The following table contains the band gap, surface energy and electron affinity of 9 films with (110) faces. These values were obtained by calculation with PBEsol+D3, run in SIESTA.

| crystal | crystal structure | film | band gap (eV) | surface energy (J/m²) | electron affinity (eV) |
|---|---|---|---|---|---|
| RbCl(110) | CsCl type | 13.7 Å | 4.70 | 0.40 | 0.417 |
| RbI(110) | CsCl type | 12.3 Å | 3.34 | 0.27 | 1.426 |
| ZnS(110) | zinc blende | 3.9 Å | 3.19 | 0.71 | 3.002 |
| Sn2IF3(110) | Cmcm | 8.1 Å | 2.82 | 0.33 | 2.699 |
| CdTe(110) | zinc blende | 9.2 Å | 1.62 | 0.41 | 3.722 |
| In2Ge2O7(110) | C2/m | 5.3 Å | 1.49 | 1.25 | 5.850 |
| ZnO(110) | zinc blende | 8.1 Å | 1.46 | 1.60 | 4.358 |
| GaCuSe2(110) | I-42d | 7.9 Å | 1.28 | 0.70 | 3.856 |
| AlAs(110) | zinc blende | 10.1 Å | 0.69 | 1.01 | 4.561 |

No crystal in the table exceeded RbCl(110) in band gap (4.70 eV), and none fell below AlAs(110) (0.69 eV). Crystals with a larger electron affinity tended to have a smaller band gap. This tendency did not hold for In2Ge2O7(110) and GaCuSe2(110). Although In2Ge2O7(110) had the larger electron affinity (5.850 eV against 3.856 eV), its band gap of 1.49 eV was larger than the 1.28 eV of GaCuSe2(110).